**Table of density of states near the Fermi level, density and mean nearest-neighbour distance for crystals of space group P-4m2**

For 8 crystals of space group P-4m2 I have put together the density of states near the Fermi level, density and mean nearest-neighbour distance below. None of these numbers are measured. They come from SCAN calculations run in VASP.

| crystal | DOS within 0.2 eV of the Fermi level (states/eV per atom) | density (g/cm³) | mean nearest-neighbour distance (Å) |
|---|---|---|---|
| WSiC2 | 0.7 | 8.370 | 1.9389 |
| VWC2 | 0.6 | 8.940 | 1.9764 |
| InAuSb2 | 0.5 | 7.396 | 2.6789 |
| TiWC2 | 0.4 | 8.275 | 2.0128 |
| Sb2AsN | 0.3 | 5.670 | 2.4128 |
| InAuP2 | 0.2 | 7.026 | 2.4329 |
| Al2AsN | 0.2 | 3.821 | 2.0833 |
| In2AsN | 0.1 | 6.241 | 2.3278 |

The density of states near the Fermi level and the density mostly move together in this table, with a higher density of states near the Fermi level usually meaning a higher density. The tendency does not hold for Sb2AsN and InAuP2. Although Sb2AsN has a higher density of states near the Fermi level (0.3 states/eV per atom against 0.2 states/eV per atom), its density (5.670 g/cm³) is lower than that of InAuP2 (7.026 g/cm³). WSiC2 has the highest density of states near the Fermi level in the table, at 0.7 states/eV per atom. The lowest density of states near the Fermi level belongs to In2AsN, at 0.1 states/eV per atom. The 3 crystals that contain carbon have a mean density of states near the Fermi level of 0.6 states/eV per atom, the others one of 0.3 states/eV per atom.